Calculated heat capacity at 300 K and lattice parameter a of crystals of the Cu3Au type

Calculations with PET-OMAD-S, run in UPET, supply the heat capacity at 300 K and lattice parameter a of the 14 crystals of the Cu3Au type in the table.

```
crystal,isobaric heat capacity at 300 K (J/(K·mol of atoms)),a (Å)
RhIr3,24.14,3.817
Pt3Rh,24.41,3.881
Ag3Au,25.09,4.053
Ag3Pd,25.08,4.003
Pt3Ir,24.40,3.894
TiIr3,24.03,3.831
TiPd3,24.40,3.867
LaTl3,26.02,4.806
Cu3Pt,24.40,3.666
LiCu3,22.90,3.574
Mn3Fe,23.46,3.445
PdIr3,24.57,3.837
PtIr3,24.41,3.849
AgMo3,24.17,3.946
```

On the whole, the heat capacity at 300 K grows with the lattice parameter a: where the lattice parameter a is larger, the heat capacity at 300 K is mostly higher too. Compare AgMo3 with PdIr3: the lattice parameter a of AgMo3, 3.946 Å, exceeds that of PdIr3, 3.837 Å, yet the heat capacity at 300 K of AgMo3, 24.17 J/(K·mol of atoms), is lower than the 24.57 J/(K·mol of atoms) of PdIr3. The heat capacity at 300 K ranges from 22.90 J/(K·mol of atoms) for LiCu3 to 26.02 J/(K·mol of atoms) for LaTl3.